### Change in volume per atom, distance to the site's neighbours and substitution energy of bismuth-doped crystals that contain tellurium

Values of change in volume per atom, distance to the site's neighbours and substitution energy for 11 bismuth-doped crystals that contain tellurium. They were calculated in MACE 0.3.16 with MACE-MPA-0.

| crystal | crystal structure | defect | change in volume (%) | mean distance to neighbours (Å) | substitution energy (eV) |
|---|---|---|---|---|---|
| CdHgTeS | P2 | Bi-doped, cell of 24 atoms | 0.547 | 2.96 | 0.67 |
| K5Te3 | I4/m | Bi-doped, cell of 32 atoms | 2.077 | 3.81 | 2.40 |
| Ga2TeS2 | I4_1md | Bi-doped, cell of 40 atoms | −0.277 | 2.75 | 0.99 |
| BeTe | zinc blende | Bi-doped, cell of 32 atoms | 0.233 | 2.51 | 2.26 |
| ZnHg2Te3 | Cm | Bi-doped, cell of 24 atoms | 0.394 | 2.83 | 1.04 |
| Mg2Zn3Te5 | R3m | Bi-doped, cell of 30 atoms | 2.612 | 3.12 | 1.54 |
| Mg2TeS | Cm | Bi-doped, +2.4% biaxial strain in the (11-20) plane, cell of 32 atoms | −0.021 | 2.80 | 2.38 |
| MgTe | Imm2 | Bi-doped, +0.5% biaxial strain in the (110) plane, cell of 32 atoms | 0.977 | 2.80 | 1.91 |
| InCdSbTe | R3m | Bi-doped, cell of 28 atoms | 0.561 | 2.92 | 0.28 |
| GeSn2Te4 | P-1 | Bi-doped, cell of 35 atoms | 0.858 | 3.16 | −0.03 |
| Cu2HgSnTe4 | I-42m | Bi-doped, cell of 32 atoms | 1.101 | 3.02 | 0.60 |

For substitution energy, the top value is 2.40 eV, for Bi-doped K5Te3. The bottom value is −0.03 eV, for Bi-doped GeSn2Te4. In this table, substitution energy and distance to the site's neighbours show no clear relation. For Bi-doped K5Te3 and Bi-doped Mg2TeS, the substitution energy is close (2.40 eV, 2.38 eV). The distance to the site's neighbours is 3.81 Å for Bi-doped K5Te3 and 2.80 Å for Bi-doped Mg2TeS. Defects: neutral. Reference for exchanged atoms: the pure elements.